**Table of minimum direct gap, ionisation energy and electron affinity for films with (010) faces**

The table lists the minimum direct gap, ionisation energy and electron affinity of 11 films with (010) faces, calculated with HSE06 in VASP 6.6.1. All structures used here had first been relaxed with PBE.

\begin{tabular}{lrrrrr}
\hline
crystal & crystal structure & film & minimum direct gap (eV) & ionisation energy (eV) & electron affinity (eV) \\
\hline
KCdCl3(010) & Pnma & 4.1 Å & 5.625 & 8.52 & 2.9 \\
MgTi2O5(010) & Cmcm & 9.8 Å & 4.353 & 8.74 & 4.6 \\
KScBr4(010) & Cmmm & 10.6 Å & 3.908 & 7.64 & 3.7 \\
SiO2(010) & – & 9 Å, O at the surface & 3.230 & 7.71 & 4.5 \\
Ge2N2O(010) & Cmc2\_1 & 11.7 Å & 3.043 & 7.48 & 4.4 \\
ScAlGaN3(010) & Imm2 & 4.4 Å & 2.987 & 4.99 & 2.1 \\
Al2Ga2InAs5(010) & Cm & 4.1 Å & 2.395 & 5.83 & 3.4 \\
Cd5Te3Se2(010) & Cm & 9.1 Å & 2.127 & 6.01 & 3.9 \\
YSc2AlN4(010) & C2/m & 8.0 Å & 1.795 & 3.90 & 2.1 \\
Sn2Pb3S5(010) & C2/m & 8.4 Å & 1.778 & 4.92 & 3.2 \\
Ga3As2P(010) & Imm2 & 6.0 Å & 1.573 & 5.63 & 4.5 \\
\hline
\end{tabular}

- On the whole, a larger minimum direct gap goes with a higher ionisation energy.
- Compare ScAlGaN3(010) and Cd5Te3Se2(010): the first has the larger minimum direct gap, 2.987 eV against 2.127 eV, but its ionisation energy is lower, 4.99 eV against 6.01 eV.
- The largest minimum direct gap in the table belongs to KCdCl3(010), the smallest minimum direct gap to Ga3As2P(010).
- For Ge2N2O(010) and ScAlGaN3(010), the minimum direct gap is almost the same (3.043 eV and 2.987 eV), while the ionisation energy is 7.48 eV for the first and 4.99 eV for the second.